The table gives the maximum atomic spin moments calculated for 7 crystals that contain nickel. The calculations were performed with the unnamed code at the RPBE level. Prior to these calculations, all structures were relaxed at the PBE level. Unlike the other columns, the mean atomic mass is determined by the composition alone and was not calculated.

```
crystal    structure  max. spin moment of an atom (μB)  mean atomic mass (u)
MnFeCoNi2         Pm                             3.107                    57
MnFeCoNi2         Pc                             3.092                    57
Fe2CoNi2          Cm                             2.691                    58
FeCoNi          P3m1                             2.561                    58
Fe2Ni5Cu        Pmmm                             2.948                    59
Fe2NiPt         C2/m                             2.814                    91
NiAu            R-3m                             0.489                   128
```

In most cases, the mean atomic mass is lower where the maximum atomic spin moment is larger. An exception is found for Fe2NiPt and FeCoNi. The maximum atomic spin moment of Fe2NiPt is larger (2.814 μB against 2.561 μB), yet its mean atomic mass is higher (91 u against 58 u). A mean maximum atomic spin moment of 2.863 μB is obtained for the 4 crystals that contain cobalt, and one of 2.084 μB for the remaining crystals.